Table of bulk modulus, shear modulus and volume per atom for crystals of space group Pmm2

This update covers 11 crystals of space group Pmm2, with the bulk modulus, shear modulus and volume per atom of each calculated with PBEsol in the unnamed plane-wave code.

<table>
<tr><th>crystal</th><th>bulk modulus (GPa)</th><th>shear modulus (GPa)</th><th>volume per atom (Å³)</th></tr>
<tr><td>Si7Ge</td><td>90.8</td><td>60.38</td><td>20.34</td></tr>
<tr><td>GaIn3Sb4</td><td>44.5</td><td>21.67</td><td>33.06</td></tr>
<tr><td>ZnHgSeS</td><td>62.9</td><td>21.15</td><td>23.68</td></tr>
<tr><td>TiNbCN</td><td>270.2</td><td>122.01</td><td>10.53</td></tr>
<tr><td>AlGa3SbAs3</td><td>65.0</td><td>38.74</td><td>24.08</td></tr>
<tr><td>WMoSiN</td><td>269.9</td><td>99.47</td><td>12.59</td></tr>
<tr><td>TaW2MoC4</td><td>372.0</td><td>238.02</td><td>10.49</td></tr>
<tr><td>NbVCN</td><td>313.6</td><td>179.25</td><td>9.84</td></tr>
<tr><td>Ta2WMoC4</td><td>345.9</td><td>197.60</td><td>10.75</td></tr>
<tr><td>GaIn3Sb3N</td><td>56.4</td><td>18.73</td><td>27.29</td></tr>
<tr><td>CdAg5Sn2</td><td>90.0</td><td>25.28</td><td>18.77</td></tr>
</table>

Of the crystals in the table, GaIn3Sb4 has the largest volume per atom, at 33.06 Å³, and NbVCN the smallest, at 9.84 Å³. On the whole, the bulk modulus goes down as the volume per atom goes up, although some crystals may not fit the trend.

Compare Si7Ge with CdAg5Sn2. The volume per atom is larger for Si7Ge (20.34 Å³ against 18.77 Å³), but the bulk modulus of Si7Ge is higher (90.8 GPa against 90.0 GPa). If we take only the 3 crystals that contain gallium, their mean volume per atom is 28.14 Å³, while the rest of the table averages 14.62 Å³.